Here we have 9 crystals that contain silicon, and the table gives their density and mean nearest-neighbour distance as we calculate them with r2SCAN+rVV10 in the unnamed plane-wave code. We don't compute the mean atomic mass. It follows directly from the chemical formula.

| crystal | mean atomic mass (u) | density (g/cm³) | mean nearest-neighbour distance (Å) |
|---|---|---|---|
| SiGe2Pb3 (P3m1) | 132 | 7.1 | 2.705 |
| SiGe2Sn3 (P3m1) | 88 | 5.3 | 2.619 |
| Si3Ge2Sn3C4 (P3m1) | 53 | 5.2 | 2.065 |
| Zr3SiS8 (P-3m1) | 47 | 3.5 | 2.438 |
| CoSi2 (fluorite) | 38 | 5.1 | 2.298 |
| SiGe2C3 (P3m1) | 35 | 5.1 | 1.923 |
| SiS2 (CdI2 type) | 31 | 2.8 | 2.306 |
| Si7Ge2C5 (R3m) | 29 | 3.6 | 1.957 |
| SiH9C3Cl (P2_1/m) | 8 | 1.2 | 1.219 |

Density and mean atomic mass tend to move together here: a higher density usually comes with a higher mean atomic mass. One exception shows up with SiGe2C3 and Zr3SiS8: SiGe2C3 has the higher density (5.1 g/cm³ against 3.5 g/cm³), and still its mean atomic mass is lower, 35 u against 47 u. The volume per atom settles it: 21.8 Å³ for Zr3SiS8 and 11.3 Å³ for SiGe2C3. Density divides the mean atomic mass by that volume, so even with heavier atoms, Zr3SiS8 ends up the less dense of the two. SiGe2Pb3 has the highest density in the table, 7.1 g/cm³, and SiH9C3Cl has the lowest, 1.2 g/cm³. We get a mean density of 5.3 g/cm³ for the 5 crystals that contain germanium and 3.1 g/cm³ for all the others.